This table holds bulk modulus and Poisson's ratio for 7 crystals that contain zinc. The values come from PBE+D3(BJ) calculations run in Quantum ESPRESSO.

```
crystal	structure	bulk modulus (GPa)	Poisson's ratio
ZnO	zinc blende	137.9	0.375
MgZnH4O4	C2/m	58.5	0.232
Zn3SeS2	C222	80.2	0.292
ZnO	P4_2/mnm	126.5	0.387
ZnH2O2	P-3m1	59.6	0.266
MgZnCl4	P2/m	24.6	0.285
ZnO	wurtzite	137.9	0.373
```

The bulk modulus and the Poisson's ratio tend to rise together: a higher bulk modulus usually comes with a higher Poisson's ratio. An exception appears with ZnO (wurtzite) (bulk modulus 137.9 GPa, Poisson's ratio 0.373) and ZnO (P4_2/mnm) (bulk modulus 126.5 GPa, Poisson's ratio 0.387): the crystal with the higher bulk modulus, ZnO (wurtzite), has the lower Poisson's ratio.